The electronic permittivity and lattice parameter a in this table were calculated for 15 crystals of space group Pmmm that contain oxygen with PBEsol. The calculations were run in VASP 6.6.1.

<table>
<tr><th>crystal</th><th>electronic relative permittivity</th><th>a (Å)</th></tr>
<tr><td>SiGeO4</td><td>3.9</td><td>2.78</td></tr>
<tr><td>HfSi2GeO8</td><td>4.2</td><td>2.86</td></tr>
<tr><td>Si2GeSnO8</td><td>4.0</td><td>2.87</td></tr>
<tr><td>TiSi2SnO8</td><td>4.8</td><td>2.88</td></tr>
<tr><td>SiGe2SnO8</td><td>4.3</td><td>2.93</td></tr>
<tr><td>HfSi2SnO8</td><td>4.3</td><td>2.95</td></tr>
<tr><td>HfSiO4</td><td>4.4</td><td>2.96</td></tr>
<tr><td>ZrSiO4</td><td>4.7</td><td>2.97</td></tr>
<tr><td>Mg3ZnO4</td><td>3.6</td><td>2.99</td></tr>
<tr><td>HfSnO4</td><td>4.6</td><td>3.20</td></tr>
<tr><td>ZrHf2SnO8</td><td>4.7</td><td>3.21</td></tr>
<tr><td>ZrHfO4</td><td>4.9</td><td>3.22</td></tr>
<tr><td>TaSbO5</td><td>5.0</td><td>3.84</td></tr>
<tr><td>KNaTaNbO6</td><td>5.8</td><td>3.97</td></tr>
<tr><td>BaSrZrSnO6</td><td>4.5</td><td>4.15</td></tr>
</table>

KNaTaNbO6 shows the highest electronic permittivity in the table (5.8), while the lowest belongs to Mg3ZnO4 (3.6). In general, the lattice parameter a tends to be larger where the electronic permittivity is higher, though not in every case. Not every pair follows the pattern. For TiSi2SnO8 and Mg3ZnO4, the electronic permittivities are 4.8 and 3.6, so TiSi2SnO8 has the higher electronic permittivity, yet the lattice parameters a are 2.88 Å and 2.99 Å, and the lattice parameter a of TiSi2SnO8 is the smaller one. The 4 crystals that contain germanium have a mean electronic permittivity of 4.1, and the others one of 4.7.